Calculated band gaps of crystals that contain boron

For 13 crystals that contain boron we computed the band gaps at the G0W0@PBE level in VASP 6.6.1. The results are given in the following table. The crystal structures used here had been relaxed beforehand with PBE. Unlike the other columns, the mean atomic mass is simply worked out from the formula.

| crystal | structure | band gap (eV) | mean atomic mass (u) |
|---|---|---|---|
| AlGaBAs3 | P3m1 | 0.730 | 55.4 |
| Ga3BAs4 | P-43m | 0.863 | 65.0 |
| B2SbAs | P3m1 | 1.145 | 54.6 |
| BSb | wurtzite | 1.244 | 66.3 |
| Al2BAs2P | Imm2 | 1.308 | 40.9 |
| BAs | wurtzite | 1.732 | 42.9 |
| B3PN2 | Imm2 | 1.766 | 15.2 |
| BP | wurtzite | 1.767 | 20.9 |
| ScB5N6 | P3m1 | 2.377 | 15.3 |
| B3P2N | Cmc2_1 | 2.503 | 18.1 |
| B4PN3 | P-43m | 2.895 | 14.5 |
| Al2BN3 | Immm | 3.305 | 17.8 |
| Al2BN3 | P3m1 | 4.380 | 17.8 |

The band gap and the mean atomic mass mostly move in opposite directions here. A crystal with a larger band gap usually has a lower mean atomic mass. One exception is B3P2N compared with B3PN2: B3P2N has the larger band gap of the two (2.503 eV against 1.766 eV), yet its mean atomic mass is higher (18.1 u against 15.2 u). BSb is another exception: its band gap is larger than that of AlGaBAs3 (1.244 eV against 0.730 eV), yet its mean atomic mass is higher (66.3 u against 55.4 u). Going down the group in the series BP 1.767 eV, BAs 1.732 eV, BSb 1.244 eV, the band gap decreases at every step. If we take only the 6 crystals that contain nitrogen, the mean band gap is 2.871 eV. For the rest it is 1.256 eV.